Calculated values of outward shift of the neighbours, defect formation energy and maximum shift of a host atom for point defects in crystals that contain hafnium

Calculations with MACE-MPA-0, performed in MACE 0.3.16, yield the outward shift of the neighbours, defect formation energy and maximum shift of a host atom of the 15 point defects in crystals that contain hafnium listed below.

| crystal | crystal structure | defect | mean outward shift of neighbours (Å) | defect formation energy (eV) | max. shift of a host atom (Å) |
|---|---|---|---|---|---|
| HfSeS | – | Hf vacancy (next to 1 S and 5 Se), sheet, cell of 26 atoms | -0.278 | 6.184 | 1.972 |
| Zr2HfTiO8 | Pm | Zr vacancy (site 1 of 2), cell of 23 atoms | 0.259 | 13.769 | 1.334 |
| Hf2SiSnO8 | Cmm2 | O vacancy (site 2 of 4), cell of 23 atoms | -0.096 | 4.867 | 0.736 |
| ZrHf3O8 | P-42m | Hf vacancy (site 1 of 2), cell of 23 atoms | 0.389 | 16.060 | 0.612 |
| HfSnO4 | F-43m | Hf vacancy, cell of 23 atoms | -0.243 | 17.194 | 0.243 |
| HfTiO4 | C2/m | O vacancy (site 2 of 4), cell of 35 atoms | 0.088 | 5.357 | 0.184 |
| Sr2HfTiO6 | I4/m | Ti-on-Hf antisite, cell of 40 atoms | -0.069 | 1.267 | 0.141 |
| ZrHfC2 | R-3m | Hf vacancy, cell of 27 atoms | 0.137 | 8.172 | 0.139 |
| HfZn2 | cubic Laves | Zn vacancy, cell of 23 atoms | -0.098 | 1.758 | 0.108 |
| HfTiSi2Ge2 | F222 | Si vacancy, cell of 35 atoms | 0.002 | 1.562 | 0.102 |
| Hf2SnC | P6_3/mmc | Hf vacancy, cell of 31 atoms | 0.101 | 3.994 | 0.101 |
| Hf3TiO8 | I-42m | Ti-on-Hf antisite (8-fold site), cell of 24 atoms | -0.053 | 2.792 | 0.098 |
| HfVH4 | R-3m | V vacancy, cell of 23 atoms | 0.068 | 0.867 | 0.096 |
| ZrHfCN | R3m | Zr-on-Hf antisite, cell of 28 atoms | 0.026 | 0.234 | 0.031 |
| ZrHf2C3 | P-3m1 | Zr-on-Hf antisite, cell of 24 atoms | 0.017 | 0.322 | 0.017 |

Crystals with a larger maximum shift of a host atom tend to have a higher defect formation energy as well. The tendency does not hold for the Hf vacancy in HfSeS and the Hf vacancy in HfSnO4. With a maximum shift of a host atom of 1.972 Å, the Hf vacancy in HfSeS exceeds the Hf vacancy in HfSnO4 (0.243 Å), but the defect formation energy of the Hf vacancy in HfSeS, 6.184 eV, is lower than that of the Hf vacancy in HfSnO4, 17.194 eV. The mean defect formation energy is 8.758 eV over the 7 crystals that contain oxygen and 2.887 eV over the remaining ones. The maximum shift of a host atom hardly distinguishes the Ti-on-Hf antisite in Sr2HfTiO6 from the Hf vacancy in ZrHfC2 (0.141 Å against 0.139 Å). The defect formation energy, however, is 1.267 eV for the Ti-on-Hf antisite in Sr2HfTiO6 and 8.172 eV for the Hf vacancy in ZrHfC2. The defect formation energy ranges from 0.234 eV for the Zr-on-Hf antisite in ZrHfCN to 17.194 eV for the Hf vacancy in HfSnO4. The energies listed are those of neutral defects, referred to the pure elements for the atoms added or removed.